Computed elastic constant C44 and volume per atom of crystals that contain silicon

The table below lists the elastic constant C44 and volume per atom of 10 crystals that contain silicon, calculated with PET-MAD-S 1.6 in UPET.

```
crystal	structure	C44 (GPa)	volume per atom (Å³)
Si3N4	P31c	131.41	10.434
Si8GeSnC10	R3m	132.96	11.076
OsSi	CsCl type	142.55	12.588
Si4SnC3	P3m1	88.70	13.830
Ti2CuAuSi4	P-4m2	84.67	14.415
Si7C	P-43m	82.49	17.232
Si7Ge2Sn	R3m	39.93	21.970
Si5Ge6Sn3	R3m	31.62	24.272
BaSi2	P4_332	38.31	25.322
K2HgSiSe4	I-4	11.23	30.097
```

At 142.55 GPa, the elastic constant C44 of OsSi is the highest listed, whereas that of K2HgSiSe4, at 11.23 GPa, is the lowest. On the whole, the elastic constant C44 runs against the volume per atom. Where the volume per atom is larger, the elastic constant C44 is usually lower. Among the crystals that break the pattern are OsSi and Si3N4, where a larger volume per atom for OsSi (12.588 Å³ against 10.434 Å³) goes with a higher elastic constant C44 (142.55 GPa against 131.41 GPa).